Calculated lattice parameter a and elastic constant C12 of crystals of space group Fm-3m

VASP calculations with PW91 give the lattice parameter a and elastic constant C12 listed here for 8 crystals of space group Fm-3m. The mean atomic mass follows directly from the composition and was not calculated.

```
crystal    mean atomic mass (u)  a (Å)  C12 (GPa)
Li3Cd                     33.31  6.650      21.89
Li3Ag                     32.17  6.465      25.47
Li3Au                     54.45  6.309      33.45
SrSn2PbO6                 62.82  8.227      86.13
SrCaSn2O6                 46.11  8.177      78.96
Li3Zn                     21.55  6.410      22.86
Li3Y                      27.43  7.193      23.90
YCd3                     106.53  7.189      52.10
```

Crystals with a higher mean atomic mass mostly have a higher elastic constant C12 as well. The trend fails for Li3Cd against Li3Y. Mean atomic mass: 33.31 u and 27.43 u. Elastic constant C12: 21.89 GPa and 23.90 GPa. So Li3Cd has the higher mean atomic mass, yet its elastic constant C12 is lower. The elastic constant C12 is highest for SrSn2PbO6, at 86.13 GPa, and lowest for Li3Cd, at 21.89 GPa. Among the 5 crystals that contain lithium, the mean elastic constant C12 is 25.51 GPa. Among the others it is 72.40 GPa.